The table below gives the Debye temperature, maximum zone-centre phonon frequency without LO shift, elastic constant C12 and volume per atom of 10 crystals of two elements, all calculated with MACE-MPA-0 in MACE.

```
crystal           elastic Debye temperature (K)  max. phonon at Γ, no LO shift (cm⁻¹)  C12 (GPa)  volume per atom (Å³)
InAg5 (P-62m)                               192                                 138.9         63                  18.7
LaBi (rock salt)                            199                                 100.3         16                  37.2
MoSn2 (I4/mmm)                              262                                 136.2         98                  19.6
FeCu7 (Fm-3m)                               335                                 239.6        120                  12.1
Sn3N4 (I-43d)                               336                                 655.3         99                  15.5
FePd (WC type)                              348                                 227.3        140                  14.1
NbMo (CsCl type)                            361                                 226.1        146                  16.9
Co4Pd (I4/mmm)                              454                                 217.4         82                  11.9
Ni7Pd (Fm-3m)                               463                                 285.6        170                  11.6
PrB6 (Pm-3m)                                663                                1245.3         96                  10.4
```

On the whole, the Debye temperature is lower where the volume per atom is larger. NbMo and FeCu7 go against this. The volume per atom of NbMo is larger (16.9 Å³ against 12.1 Å³), but its Debye temperature is higher (361 K against 335 K). The Debye temperature is highest for PrB6 (663 K) and lowest for InAg5 (192 K).